# The net spin moment per atom, ionisation energy, band gap and electron affinity of single layers that contain bromine

For 8 single layers that contain bromine, the following table gives the net spin moment per atom, ionisation energy, band gap and electron affinity as calculated with HSE06 in VASP 6.6.1. For the structures, we rely on a prior relaxation with PBEsol.

```
crystal     net moment per atom (μB)  ionisation energy (eV)  band gap (eV)  electron affinity (eV)
Cr3CoS4Br4                      0.75                     6.6            1.0                     5.6
CrSBr                           1.00                     6.9            2.0                     4.9
VBr3                            0.50                     7.2            2.3                     4.9
CrFeBr6                         0.25                     7.5            2.5                     5.1
Na2ReIBr5                       0.33                     7.3            2.7                     4.6
NiBr2                           0.67                     7.2            3.3                     3.9
CrAlBr6                         0.38                     7.7            3.3                     4.3
CdNi2Br6                        0.44                     7.4            3.5                     3.9
```

The net spin moment per atom is largest for CrSBr, at 1.00 μB, and smallest for CrFeBr6, at 0.25 μB. Crystals with a larger net spin moment per atom tend to have a lower ionisation energy, though the relation is not strict. An exception is CrSBr: its net spin moment per atom of 1.00 μB is larger than that of Cr3CoS4Br4 (0.75 μB), while its ionisation energy of 6.9 eV is higher than that of Cr3CoS4Br4 (6.6 eV).